### Table of minimum direct gap and electron affinity for films that contain carbon

For 8 films that contain carbon, the minimum direct gap and electron affinity were computed with PBEsol, using GPAW. The results are given in the table. The crystal structures had been relaxed with r2SCAN before these calculations.

```
crystal            crystal structure             film  minimum direct gap (eV)  electron affinity (eV)
CsCSN(100)                      Pnma           15.9 Å                      4.2                     1.3
CaCN2(11-20)                    R-3m            7.4 Å                      3.2                     1.6
SiC(10-10)                    P6_3mc  8.0 Å, H-capped                      2.7                     2.2
HfSiC2(11-20)                    R3m            9.8 Å                      0.9                     3.0
CaC2(110)                     I4/mmm           16.2 Å                      1.5                     3.6
GePb2C(11-20)                    R3m            4.0 Å                      0.5                     3.9
Si3Ge2SnC2(11-20)               P3m1            9.0 Å                      0.2                     4.6
Ag2CO3(001)                   P2_1/m           14.8 Å                      0.8                     5.5
```

Crystals with a larger minimum direct gap mostly have a smaller electron affinity, though this is a tendency and not a strict rule. The trend does not hold for CaC2(110) and HfSiC2(11-20). The minimum direct gap is 1.5 eV for CaC2(110) and 0.9 eV for HfSiC2(11-20), while the electron affinity is 3.6 eV and 3.0 eV respectively, so the electron affinity of CaC2(110) is larger.